Using ABINIT at the PBE level, we obtained the ionisation energy, minimum direct gap and electron affinity of 8 films that contain aluminium, as listed below. Prior to these calculations, all structures were relaxed with PBEsol.

```json
[
  {"crystal": "AlN(110)", "crystal structure": "zinc blende", "film": "13.9 Å", "ionisation energy (eV)": 5.62, "minimum direct gap (eV)": 2.79, "electron affinity (eV)": 2.90},
  {"crystal": "AlP(110)", "crystal structure": "zinc blende", "film": "7.7 Å", "ionisation energy (eV)": 5.78, "minimum direct gap (eV)": 1.79, "electron affinity (eV)": 4.38},
  {"crystal": "Sc5AlN6(10-10)", "crystal structure": "P31m", "film": "5.4 Å", "ionisation energy (eV)": 3.02, "minimum direct gap (eV)": 0.93, "electron affinity (eV)": 2.10},
  {"crystal": "AlH3(010)", "crystal structure": "Pnnm", "film": "11.0 Å", "ionisation energy (eV)": 6.27, "minimum direct gap (eV)": 2.95, "electron affinity (eV)": 3.36},
  {"crystal": "AlGa2P3(11-20)", "crystal structure": "P3m1", "film": "5.8 Å", "ionisation energy (eV)": 5.49, "minimum direct gap (eV)": 0.63, "electron affinity (eV)": 5.07},
  {"crystal": "Al3InO6(0001)", "crystal structure": "–", "film": "9 Å, In at the surface", "ionisation energy (eV)": 4.52, "minimum direct gap (eV)": 2.11, "electron affinity (eV)": 2.41},
  {"crystal": "Al2Si2O7(001)", "crystal structure": "C2/c", "film": "13.2 Å", "ionisation energy (eV)": 6.85, "minimum direct gap (eV)": 4.82, "electron affinity (eV)": 2.04},
  {"crystal": "Al2O3(0001)", "crystal structure": "R-3c", "film": "6.5 Å", "ionisation energy (eV)": 7.07, "minimum direct gap (eV)": 5.17, "electron affinity (eV)": 1.93}
]
```

Of all entries, AlGa2P3(11-20) has the largest electron affinity (5.07 eV) and Al2O3(0001) the smallest (1.93 eV). Crystals with a larger minimum direct gap tend to have a smaller electron affinity. One departure from this trend involves AlH3(010) and Sc5AlN6(10-10): although the minimum direct gap of AlH3(010) is larger (2.95 eV versus 0.93 eV), its electron affinity, 3.36 eV, is larger than that of Sc5AlN6(10-10), 2.10 eV. Of the crystals in the table, 3 contain oxygen. Their mean electron affinity is 2.13 eV, whereas that of the others is 3.56 eV.